### Table of band gap and density for crystals of 5 elements

Calculations with PBE in VASP supplied the band gap and density shown below for 13 crystals of 5 elements.

| crystal | structure | band gap (eV) | density (g/cm³) |
|---|---|---|---|
| AlGaInSbAs2 | Pmn2_1 | 0.00 | 4.820 |
| Ti4Ni4PtSi2Ge | Pm | 0.00 | 7.466 |
| AlGaIn2AsN3 | Pm | 0.00 | 5.699 |
| ZrHfCo4Si2Ge2 | Amm2 | 0.00 | 8.350 |
| Zn2Cd2HgSeS4 | Cm | 0.74 | 5.189 |
| Al2Ga2AsPN2 | P2 | 0.00 | 4.234 |
| Al4In4Sb4As3P | R3m | 0.00 | 4.614 |
| ZrHfNbNiSi4 | Pm | 0.00 | 7.025 |
| AlGaCo2Cu2As2 | Pm | 0.00 | 7.211 |
| BaSrZrHfO6 | P4mm | 3.33 | 6.679 |
| ScZn2Al2InO8 | Pm | 2.34 | 4.919 |
| Sc2AlGaB2N6 | Cm | 2.12 | 3.846 |
| LuSc3Al2Ga2O12 | R3 | 4.34 | 5.405 |

- No crystal in the table exceeds the density of ZrHfCo4Si2Ge2, which is 8.350 g/cm³, and none falls below that of Sc2AlGaB2N6, which is 3.846 g/cm³.
- Within this set, knowing the band gap of a crystal says little about its density.
- Crystals that contain silicon, 3 in number, show a mean density of 7.614 g/cm³, compared with 5.262 g/cm³ for the rest.

Calculations with PBE generally overestimate volumes by a small margin, so the densities are slightly underestimated.